For 10 crystals of space group P-4m2, the table gives the band gaps as obtained from PW91 calculations carried out with PySCF. The geometries entering these calculations come from an earlier relaxation with PBEsol. The column with the mean atomic mass is taken from the formula of each crystal rather than computed.

```
crystal     mean atomic mass (u)  band gap (eV)
GaAlN2                     31.18           2.80
AlInP2                     50.94           1.66
GaAlP2                     39.66           1.60
GaAlAs2                    61.64           1.13
GaAlSb2                    85.06           0.66
Zn2NCl                     45.05           0.35
Ga2SbAs                    84.03           0.00
VGe2Sn                     78.73           0.00
Ge2SnPb                   117.79           0.00
In6SbAs2P3                 87.79           0.00
```

The series GaAlN2 2.80 eV, GaAlP2 1.60 eV, GaAlAs2 1.13 eV, GaAlSb2 0.66 eV replaces a single element by the next one down its group, and each step lowers the band gap. Crystals with a larger band gap tend to have a lower mean atomic mass, although the trend is not without exceptions. An exception is found in GaAlAs2 and Zn2NCl, where the crystal with the larger band gap, GaAlAs2 (1.13 eV against 0.35 eV), has the higher mean atomic mass, 61.64 u against 45.05 u. Among the entries, 5 crystals contain aluminium. Their band gap averages 1.57 eV, while the others average 0.07 eV.